Comparing defect formation energy and maximum shift of a host atom across point defects in crystals that contain silver

The table lists the defect formation energy and maximum shift of a host atom of 10 point defects in crystals that contain silver. All values were calculated with PBEsol in VASP 6.6.1.

| crystal | crystal structure | defect | defect formation energy (eV) | max. shift of a host atom (Å) |
|---|---|---|---|---|
| LaAgF4 | R-3m | F interstitial, cell of 25 atoms | -1.838 | 1.454 |
| CuAg7O4 | R-3m | Ag vacancy (site 3 of 3), cell of 23 atoms | 0.545 | 0.225 |
| Al9CuAg2 | P4/mmm | B interstitial, cell of 25 atoms | 0.709 | 0.120 |
| InAg3 | P-3m1 | Ag vacancy (next to 9 Ag and 3 In), cell of 35 atoms | 0.844 | 0.094 |
| In2Ag9Au | P4/mmm | In-on-Ag antisite (site 2 of 4), cell of 24 atoms | 0.302 | 0.091 |
| BaAgAs | P6_3/mmc | Ag vacancy, cell of 23 atoms | 0.636 | 0.089 |
| Cs2RbAgF6 | Fm-3m | Cs-on-Rb antisite, cell of 40 atoms | 0.171 | 0.088 |
| AlAg | Pm | Ag vacancy (site 4 of 4), cell of 31 atoms | 0.633 | 0.086 |
| ZnAg3 | P6_3/mmc | Ag-on-Zn antisite, cell of 24 atoms | 0.037 | 0.026 |
| Ag6AuPd | P4/mmm | Ag-on-Au antisite, cell of 32 atoms | 0.176 | 0.009 |

In this table, the maximum shift of a host atom and the defect formation energy do not seem to be related. The defect formation energy is highest for the Ag vacancy in InAg3, at 0.844 eV. It is lowest for the F interstitial in LaAgF4, at -1.838 eV.